Here are the calculated volumes per atom for 9 crystals of space group P-3m1 that contain selenium, obtained with LDA in Quantum ESPRESSO 7.5. The mean atomic mass is not an output of the calculations but is fixed by the formula.

| crystal | volume per atom (Å³) | mean atomic mass (u) |
|---|---|---|
| MoSeS | 18.14 | 69 |
| Ge3SeS2 | 19.34 | 60 |
| HfTi4Se10 | 20.41 | 77 |
| MoTeSe | 21.67 | 101 |
| ZrSeS | 22.30 | 67 |
| Zr3HfSe8 | 23.43 | 90 |
| HfSnSe4 | 24.01 | 102 |
| Pb3SeS2 | 25.73 | 127 |
| Pb3TeSe2 | 29.02 | 151 |

In most cases, the crystal with the higher mean atomic mass also has the larger volume per atom. An exception is HfTi4Se10: its mean atomic mass is higher than that of ZrSeS (77 u against 67 u), yet its volume per atom is smaller (20.41 Å³ against 22.30 Å³). The volume per atom is largest for Pb3TeSe2 (29.02 Å³) and smallest for MoSeS (18.14 Å³).